**Crystals that contain oxygen, with calculated minimum direct gaps**

The table below lists minimum direct gaps for 12 crystals that contain oxygen, calculated with r2SCAN in Quantum ESPRESSO. The crystal structures had been relaxed beforehand with a different method, PBEsol. The column for mean atomic mass is obtained from the formula of each crystal and not from the calculations.

```
crystal     structure  minimum direct gap (eV)  mean atomic mass (u)
SrCaHfTiO6       Pmm2                      3.5                    45
BaZrO3         I4/mcm                      3.9                    55
ScTaO4           Cmmm                      2.8                    48
La2O3           P-3m1                      4.4                    65
Cs2LiVO4       Cmc2_1                      4.5                    48
LiCuO            Cmme                      1.6                    29
BeO          P4_2/mnm                      8.0                    13
ZrHfO4         P2_1/c                      4.3                    56
SrCaTi2O6       Fm-3m                      2.4                    32
Na2NiO2        P2_1/m                      1.3                    27
ZnCO3            R-3c                      5.4                    25
LaScSi2O7          C2                      5.6                    32
```

The values of the minimum direct gap and of the mean atomic mass appear unrelated in this table. Among these crystals the minimum direct gap is largest for BeO (8.0 eV) and smallest for Na2NiO2 (1.3 eV).